**Crystals that contain scandium: density, formation energy and mean nearest-neighbour distance**

This page collects 7 crystals that contain scandium together with their density, formation energy and mean nearest-neighbour distance, which we calculated with SevenNet-l3i5 using SevenNet 0.13.0. The mean atomic mass in the table was not calculated but simply worked out from each formula.

| crystal | structure | density (g/cm³) | formation energy (eV/atom) | mean nearest-neighbour distance (Å) | mean atomic mass (u) |
|---|---|---|---|---|---|
| ScPt | CsCl type | 11.03 | -1.243 | 2.8631 | 120.0 |
| ScIn3N4 | P-43m | 5.90 | -0.358 | 2.1388 | 55.7 |
| Y2ScInN4 | C2/m | 6.05 | -1.275 | 2.3434 | 49.2 |
| RbScRu2O6 | P4/mmm | 5.91 | -1.412 | 2.0973 | 42.9 |
| LaYSc2O6 | P3m1 | 5.12 | -3.378 | 2.1894 | 41.4 |
| YScAl2O6 | P4/mmm | 4.72 | -3.017 | 1.9918 | 28.4 |
| YSc2Al3O9 | Cmmm | 4.47 | -2.963 | 1.9338 | 26.9 |

- Of all the crystals in the table, ScPt has the highest density at 11.03 g/cm³, while YSc2Al3O9 has the lowest at 4.47 g/cm³.
- The mean atomic mass and the density broadly move together here, with a higher mean atomic mass typically paired with a higher density.
- The tendency does not hold for ScIn3N4 and Y2ScInN4. Although the mean atomic mass of ScIn3N4 is higher (55.7 u against 49.2 u), its density is lower than that of Y2ScInN4 (5.90 g/cm³ against 6.05 g/cm³).
- For the 4 crystals that contain oxygen, the density averages 5.05 g/cm³, whereas the other crystals come to 7.66 g/cm³ on average.